### Calculated lattice parameter a and density for crystals of space group P4/nmm that contain sulfur

The table below lists the lattice parameter a and density of 7 crystals of space group P4/nmm that contain sulfur, calculated with rev-vdW-DF2 in Quantum ESPRESSO. The mean atomic mass needs no calculation, since the formula alone fixes it.

```
crystal  a (Å)  density (g/cm³)  mean atomic mass (u)
GeSnS2   4.772             4.48                  63.9
Fe3Se2S  3.620             5.72                  59.6
SrBiS2F  4.043             5.52                  75.9
SnS      4.889             4.97                  75.4
Pb2SeS   4.295             7.80                 131.4
FeS      3.567             4.57                  44.0
Cu3Se2S  3.719             5.84                  63.4
```

As a rule, the lattice parameter a and the mean atomic mass go up together here, though not in every case. GeSnS2 and SrBiS2F go against this: GeSnS2 has a lattice parameter a of 4.772 Å and SrBiS2F one of 4.043 Å, but the mean atomic mass is 63.9 u for GeSnS2 and 75.9 u for SrBiS2F, so that of GeSnS2 is lower. Looking at the lattice parameter a, FeS is at the low end of the table with 3.567 Å and SnS at the high end with 4.889 Å.